This table gives the density and volume per atom of 13 crystals of space group P6/mmm that contain molybdenum. The values come from PBE calculations run in the unnamed plane-wave code. The mean atomic mass is not a result of the calculations. It follows from the formula.

\begin{tabular}{lrrr}
\hline
crystal & density (g/cm³) & volume per atom (Å³) & mean atomic mass (u) \\
\hline
MoSi7 & 4.0 & 15.14 & 37 \\
MoH5 & 4.4 & 6.35 & 17 \\
Cu5Mo & 5.3 & 21.74 & 69 \\
Ba3Mo & 6.0 & 35.38 & 127 \\
Mo2S & 7.8 & 15.99 & 75 \\
MoGe & 8.0 & 17.55 & 84 \\
Ga2Mo & 8.5 & 15.34 & 78 \\
Mo2Te & 8.6 & 20.46 & 106 \\
NbMo3Te2 & 9.0 & 19.59 & 106 \\
Co2Mo & 9.6 & 12.35 & 71 \\
TaAu2Mo2 & 10.1 & 25.32 & 153 \\
MoBi2 & 11.2 & 25.47 & 171 \\
W2Mo & 15.6 & 16.46 & 155 \\
\hline
\end{tabular}

In most cases, the crystal with the higher mean atomic mass also has the larger volume per atom. Some pairs break this pattern. Against the trend, the volume per atom of W2Mo is smaller than that of Cu5Mo, at 16.46 Å³ against 21.74 Å³. This holds although the mean atomic mass of W2Mo is higher, at 155 u against 69 u. Ba3Mo has the largest volume per atom, with 35.38 Å³. MoH5 has the smallest, with 6.35 Å³.